Using SIESTA and WC, we calculated the density of states near the Fermi level and work function for 6 films with (101) faces, and the table shows the results. Before these calculations, the structures had been relaxed with r2SCAN.

| crystal | crystal structure | film | DOS within 0.2 eV of the Fermi level (states/eV per atom) | work function (eV) |
|---|---|---|---|---|
| Zr2Fe(101) | I4/mcm | 8.3 Å | 1.3 | 3.20 |
| Zr2Rh(101) | I4/mcm | 8.4 Å | 1.3 | 3.18 |
| Sc3AlCu2(101) | P4/mmm | 9.2 Å | 1.2 | 2.98 |
| Nb8Ru(101) | I4/mmm | 6.1 Å | 1.2 | 3.20 |
| BaRh2As2(101) | I4/mmm | 7.7 Å | 0.3 | 3.40 |
| VO2(101) | rutile | 7.2 Å | 0.3 | 4.81 |

Of all the crystals here, VO2(101) has the largest work function (4.81 eV) and Sc3AlCu2(101) the smallest (2.98 eV). Here density of states near the Fermi level and work function pull in opposite directions. Where the density of states near the Fermi level is higher, the work function is usually smaller. Not every crystal fits. Zr2Fe(101) has a density of states near the Fermi level of 1.3 states/eV per atom and Sc3AlCu2(101) one of 1.2 states/eV per atom, so the density of states near the Fermi level of Zr2Fe(101) is higher. Yet the work function of Zr2Fe(101) is larger: 3.20 eV against 2.98 eV.